# Table of minimum direct gap, electron affinity and ionisation energy for sheets that contain bismuth

This section reports calculated values of the minimum direct gap, electron affinity and ionisation energy for 9 sheets that contain bismuth. All calculations were carried out in GPAW 26.7.0 at the PBEsol level.

| crystal | minimum direct gap (eV) | electron affinity (eV) | ionisation energy (eV) |
|---|---|---|---|
| SrBiO2F | 1.38 | 3.397 | 4.8 |
| Ge2Bi2Te5 | 0.92 | 4.168 | 5.0 |
| Bi2Sb4Te9 | 0.98 | 4.364 | 5.1 |
| BiPN2F2 | 2.62 | 2.728 | 5.4 |
| BiSb3Te2Se4 | 1.10 | 4.748 | 5.6 |
| CdBiS2Cl | 1.25 | 4.674 | 5.9 |
| CdBi2S4 | 1.51 | 5.143 | 6.2 |
| BiSbBr6 | 2.63 | 4.203 | 6.7 |
| KBiCl4 | 2.84 | 4.724 | 7.4 |

The crystals KBiCl4 and SrBiO2F mark the two ends of the range in ionisation energy, with 7.4 eV and 4.8 eV, respectively. Ordering the crystals by minimum direct gap shows that the ionisation energy mostly follows. Those with a larger minimum direct gap usually have a higher ionisation energy. The trend does not hold for all pairs. The minimum direct gap of SrBiO2F is larger than that of Bi2Sb4Te9 (1.38 eV against 0.98 eV), but its ionisation energy is lower (4.8 eV against 5.1 eV). Averaged over the 3 crystals that contain tellurium, the ionisation energy is 5.2 eV. The average for the other crystals is 6.1 eV. A similar minimum direct gap does not imply a similar ionisation energy. For BiPN2F2 and BiSbBr6, the minimum direct gap is 2.62 eV and 2.63 eV, respectively, while the ionisation energy is 5.4 eV and 6.7 eV.